Fermi velocity, formation energy and elastic constant C11 in crystals that contain platinum

This table gives Fermi velocity, formation energy and elastic constant C11 for 10 crystals that contain platinum, all values calculated with PBE in CP2K.

```
crystal,structure,mean Fermi velocity (×10⁵ m/s),formation energy (eV/atom),C11 (GPa)
Ti2PtMo,Heusler,3.45,-0.6654,353.4
NiPtRu2,P4mm,3.66,0.0108,505.6
AlPt3,Cu3Au type,3.70,-0.6944,333.5
CdPt3,Cu3Au type,4.12,-0.1290,238.6
PdPtSe2,P-3m1,4.30,-0.1756,131.3
CdPtS2,P4/mmm,8.72,-0.1587,157.6
PtGe,zinc blende,9.09,-0.1631,100.2
Ga2Pt,antifluorite,9.62,-0.5722,130.6
Al2Pt,antifluorite,9.88,-0.8974,175.3
In2Pt,antifluorite,10.82,-0.4501,125.3
```

The elastic constant C11 ranges from 100.2 GPa for PtGe to 505.6 GPa for NiPtRu2. The Fermi velocity broadly runs against the elastic constant C11: crystals whose elastic constant C11 is higher mostly have a lower Fermi velocity. Al2Pt departs from this: its elastic constant C11 is higher than that of PdPtSe2 (175.3 GPa against 131.3 GPa), yet its Fermi velocity is higher (9.88 ×10⁵ m/s against 4.30 ×10⁵ m/s). The elastic constant C11 decreases steadily down the group: Al2Pt 175.3 GPa, Ga2Pt 130.6 GPa, In2Pt 125.3 GPa. The elastic constant C11 of PdPtSe2 (131.3 GPa) is close to that of Ga2Pt (130.6 GPa), while the Fermi velocity is 4.30 ×10⁵ m/s and 9.62 ×10⁵ m/s respectively.